The following table summarises density, formation energy and mean nearest-neighbour distance for 14 crystals that contain tin. The values were computed in SIESTA 5.4.2 at the LDA level. The mean atomic mass is not a result of the calculations but follows from the formula.

| crystal | structure | density (g/cm³) | mean atomic mass (u) | formation energy (eV/atom) | mean nearest-neighbour distance (Å) |
|---|---|---|---|---|---|
| ZnSnO3 | C2/m | 6.2 | 46.42 | −1.8330 | 1.964 |
| SnO2 | C2/m | 6.0 | 50.24 | −1.7679 | 2.000 |
| ZnCdSn2O6 | R3 | 7.2 | 51.12 | −1.7932 | 2.051 |
| Cu2ZnSnS4 | Aem2 | 4.7 | 54.93 | −0.4653 | 2.273 |
| Si4GeSn | C222_1 | 3.8 | 50.61 | 0.0760 | 2.413 |
| SiSnPbC | P3m1 | 7.8 | 91.50 | 0.3807 | 2.420 |
| ZnSnSbAs | I2_12_12_1 | 5.8 | 95.19 | −0.0132 | 2.535 |
| Cu4GeSnTe6 | Cm | 6.3 | 100.93 | 0.0737 | 2.549 |
| NiCu2Sn | Heusler | 9.7 | 76.12 | 0.0678 | 2.567 |
| ZrGe3Sn4 | P3m1 | 5.5 | 97.99 | 0.2192 | 2.640 |
| PdSnSb2 | R3m | 6.5 | 117.16 | 0.0588 | 2.644 |
| AuSn4 | Ccce | 9.1 | 134.36 | −0.0876 | 2.854 |
| SnPb2Se3 | I4/mmm | 7.7 | 128.34 | −0.5646 | 2.999 |
| BaSn2Sb2 | P-3m1 | 6.1 | 123.65 | −0.4026 | 3.046 |

- On the whole, the mean atomic mass is higher where the mean nearest-neighbour distance is larger, although the tendency is not strict.
- An exception is seen for NiCu2Sn and ZnSnSbAs: NiCu2Sn has the larger mean nearest-neighbour distance of the two (2.567 Å against 2.535 Å), yet its mean atomic mass is lower (76.12 u against 95.19 u).
- For Si4GeSn (2.413 Å) and SiSnPbC (2.420 Å), the mean nearest-neighbour distance is nearly the same, whereas the mean atomic mass is 50.61 u for the former and 91.50 u for the latter.